# Table of density of states near the Fermi level, surface energy, mean nearest-neighbour distance and work function for films with (010) faces that contain phosphorus

Below are 6 films with (010) faces that contain phosphorus. For each one, unnamed-code calculations at the PBEsol level give the density of states near the Fermi level, surface energy, mean nearest-neighbour distance and work function shown.

| crystal | crystal structure | film | DOS within 0.2 eV of the Fermi level (states/eV per atom) | surface energy (J/m²) | mean nearest-neighbour distance (Å) | work function (eV) |
|---|---|---|---|---|---|---|
| WP2(010) | Cmc2_1 | 22.3 Å | 0.288 | 1.7 | 2.270 | 5.0 |
| Ni2AsP(010) | C2/m | 8.7 Å | 0.470 | 1.2 | 2.223 | 4.9 |
| Pd3P(010) | Pnma | 7.4 Å | 0.368 | 1.5 | 2.283 | 4.8 |
| TaNbAsP(010) | Imm2 | 10.2 Å | 0.542 | 2.8 | 2.511 | 4.7 |
| Nb4As3P(010) | Cm | 6.8 Å | 0.529 | 2.3 | 2.531 | 4.1 |
| La5As4P(010) | Immm | 6.1 Å | 0.073 | 0.6 | 2.926 | 3.6 |

You can see a tendency for the density of states near the Fermi level to be higher where the surface energy is higher. The tendency breaks for WP2(010) and Ni2AsP(010). With 1.7 J/m² against 1.2 J/m², the surface energy of WP2(010) is higher, yet its density of states near the Fermi level (0.288 states/eV per atom) is lower than that of Ni2AsP(010) (0.470 states/eV per atom). Of all entries, TaNbAsP(010) shows the highest density of states near the Fermi level (0.542 states/eV per atom) and La5As4P(010) the lowest (0.073 states/eV per atom).